**Comparing density and volume per atom across crystals of two elements**

For this part of the report we calculated the density and volume per atom of 8 crystals of two elements using RPBE+D3(BJ) in GPAW 26.7.0, and the results are collected in the table. The mean atomic mass column is simply worked out from each formula.

| crystal | density (g/cm³) | volume per atom (Å³) | mean atomic mass (u) |
|---|---|---|---|
| GaAs (zinc blende) | 5.67 | 21.19 | 72 |
| ScF3 (ReO3 type) | 2.58 | 16.43 | 25 |
| HgS (rock salt) | 10.67 | 18.11 | 116 |
| CdSe (wurtzite) | 6.08 | 26.13 | 96 |
| InAs (zinc blende) | 6.17 | 25.55 | 95 |
| InAs (wurtzite) | 6.15 | 25.62 | 95 |
| HfO2 (fluorite) | 11.26 | 10.35 | 70 |
| ZnO (wurtzite) | 5.87 | 11.52 | 41 |

The largest volume per atom we found belongs to CdSe, at 26.13 Å³. The smallest belongs to HfO2, at 10.35 Å³. When we compare the volume per atom with the mean atomic mass, we see that a larger volume per atom usually comes with a higher mean atomic mass.

One case that goes against this is InAs (wurtzite) compared with HgS. With a volume per atom of 25.62 Å³ against 18.11 Å³, InAs (wurtzite) has the larger volume per atom, but its mean atomic mass of 95 u is lower than the 116 u of HgS. ScF3 and HfO2 also break the pattern: ScF3 has the larger volume per atom (16.43 Å³ against 10.35 Å³), yet its mean atomic mass of 25 u is lower than the 70 u of HfO2. We split the table into the 3 crystals that contain arsenic and the others. The mean volume per atom is 24.12 Å³ for the first group and 16.51 Å³ for the second.